We calculated the mean nearest-neighbour distance and density for 11 crystals of four elements and collected the results in the table below. The method was PBEsol, and the program was VASP 6.6.1.

```
crystal      structure  mean nearest-neighbour distance (Å)  density (g/cm³)
Al4NiPt2Ir        Pmm2                                2.549           11.505
Zr6FeTeS           P-6                                2.667            7.378
Mg2CdSnO4       P4/mmm                                2.242            5.686
AgBiTeCl2         Cmcm                                2.779            6.164
K2TaNbO6          I4mm                                2.120            5.845
In4CuAg6Au          Cm                                2.848           10.578
MnFeCoPt          P4mm                                2.488           12.036
Li2TiPbO4        I-4m2                                2.066            5.631
Li2CS2O             Cc                                1.674            1.977
Mg2Cu4Te3S3       P3m1                                2.329            4.836
SrMoSnO6          P312                                2.010            5.105
```

Of all the crystals, In4CuAg6Au had the largest mean nearest-neighbour distance (2.848 Å), while Li2CS2O had the smallest (1.674 Å). As a rule, a higher density went along with a larger mean nearest-neighbour distance in this table. The rule was a tendency, and it had exceptions. The trend breaks for MnFeCoPt and AgBiTeCl2. Although the density of MnFeCoPt is higher (12.036 g/cm³, compared with 6.164 g/cm³ for AgBiTeCl2), the mean nearest-neighbour distance of MnFeCoPt is smaller (2.488 Å, compared with 2.779 Å).

A calculation of this kind could not tell us whether all of these crystals can be made. Several of them exist only on paper.